I computed the outward shift of the neighbours, maximum shift of a host atom and defect formation energy of 11 point defects in crystals that contain magnesium at the MACE-MPA-0 level with MACE 0.3.16, and the table below summarizes the values.

```
crystal     crystal structure                                                                        defect  mean outward shift of neighbours (Å)  max. shift of a host atom (Å)  defect formation energy (eV)
Mg3Zn2CdO6                 Cm                             Cd-on-Zn antisite (site 1 of 2), cell of 36 atoms                                  0.18                           0.19                          0.98
MgCO3                    R-3c                                                  Mg vacancy, cell of 39 atoms                                  0.15                           0.17                          7.71
MgZn4CdO6                P2/m                             Cd-on-Zn antisite (site 2 of 2), cell of 24 atoms                                  0.10                           0.11                          1.19
LiMgN                    Pnma                                           Li-on-Mg antisite, cell of 24 atoms                                  0.05                           0.18                          1.11
Mg2ZnO3                  Immm  Zn-on-Mg antisite, +1.5% biaxial strain in the (001) plane, cell of 30 atoms                                  0.03                           0.03                          2.80
MgCuSb                  I-4m2  Cu-on-Sb antisite, −1.5% biaxial strain in the (001) plane, cell of 24 atoms                                  0.00                           0.18                          1.33
MgAl2                   P-3m1                                           Al-on-Mg antisite, cell of 27 atoms                                 -0.03                           0.03                          0.02
MgCuP                    Pnma                                                  Cu vacancy, cell of 23 atoms                                 -0.04                           0.15                          0.35
MgNbPt2                P4/mmm                                                  Nb vacancy, cell of 31 atoms                                 -0.05                           0.12                          2.31
Mg2Al3GaO8                 Cm                                     O vacancy (site 2 of 8), cell of 27 atoms                                 -0.11                           0.99                          4.78
MgAlGaO4                 Imma                                           Al-on-Mg antisite, cell of 28 atoms                                 -0.13                           0.14                          0.63
```

In this table I see no clear relation between the maximum shift of a host atom and the defect formation energy. The 6 crystals that contain oxygen have a mean defect formation energy of 3.02 eV, compared with 1.02 eV for the others. Each defect is neutral. Atoms added or removed are exchanged with the pure elements, and the energies are given on that basis.